## The volume per atom and density of crystals of three elements

Calculations with r2SCAN in the unnamed plane-wave code supplied the volume per atom and density for the 7 crystals of three elements listed here. The mean atomic mass is included for reference. It depends only on the formula and not on any calculation.

```
crystal	volume per atom (Å³)	mean atomic mass (u)	density (g/cm³)
TiVO4 (P2_12_12_1)	10.47	27.13	4.305
Na2PdH2 (I4/mmm)	14.09	30.88	3.639
CaCuO2 (P4/mmm)	11.62	33.91	4.844
ScZr3Al12 (P4mm)	17.25	40.15	3.864
Al4Ni3Cu (Cmmm)	12.00	43.44	6.013
Al4GaAs5 (Cm)	22.86	55.23	4.011
Al3SbAs2 (Imm2)	24.92	58.76	3.915
```

The largest volume per atom in the table belongs to Al3SbAs2 (24.92 Å³), the smallest to TiVO4 (10.47 Å³). Broadly speaking, volume per atom and mean atomic mass increase together in this table. The tendency does not hold everywhere. For Na2PdH2, the volume per atom is 14.09 Å³, above the 11.62 Å³ of CaCuO2, but the mean atomic mass of Na2PdH2, 30.88 u, is lower than that of CaCuO2, 33.91 u.